Computed mean nearest-neighbour distance, maximum atomic spin moment and degree of spin polarisation near the Fermi level of crystals that contain nickel

This page collects 10 crystals that contain nickel together with their mean nearest-neighbour distance, maximum atomic spin moment and degree of spin polarisation near the Fermi level, which we calculated with r2SCAN using VASP.

| crystal | structure | mean nearest-neighbour distance (Å) | max. spin moment of an atom (μB) | degree of spin polarisation (%) |
|---|---|---|---|---|
| Fe3NiN | Pm-3m | 2.043 | 2.75 | 71.8 |
| NaNiO2 | R-3m | 2.060 | 0.95 | 100.0 |
| NiCu2SnS4 | I-4 | 2.278 | 1.10 | 67.8 |
| Fe2Ni | Cmme | 2.423 | 2.80 | 67.0 |
| CoNiRu | C2/m | 2.472 | 1.94 | 26.5 |
| Co2Ni2Pd | R-3m | 2.476 | 2.01 | 74.4 |
| CoNi4Pd2Pt | P4mm | 2.490 | 2.15 | 61.8 |
| MnNiRhSn | F-43m | 2.672 | 3.97 | 46.0 |
| ErNiSb | half-Heusler | 2.720 | 2.88 | 98.9 |
| Mn4In5Ni | P4/mmm | 2.866 | 3.89 | 43.3 |

Of all the crystals in the table, Mn4In5Ni has the largest mean nearest-neighbour distance at 2.866 Å, while Fe3NiN has the smallest at 2.043 Å. Crystals with a larger maximum atomic spin moment mostly have a larger mean nearest-neighbour distance as well, although the trend is not strict. Fe3NiN and CoNiRu break the pattern: Fe3NiN has the larger maximum atomic spin moment of the two (2.75 μB versus 1.94 μB), and still its mean nearest-neighbour distance (2.043 Å) is smaller than that of CoNiRu (2.472 Å).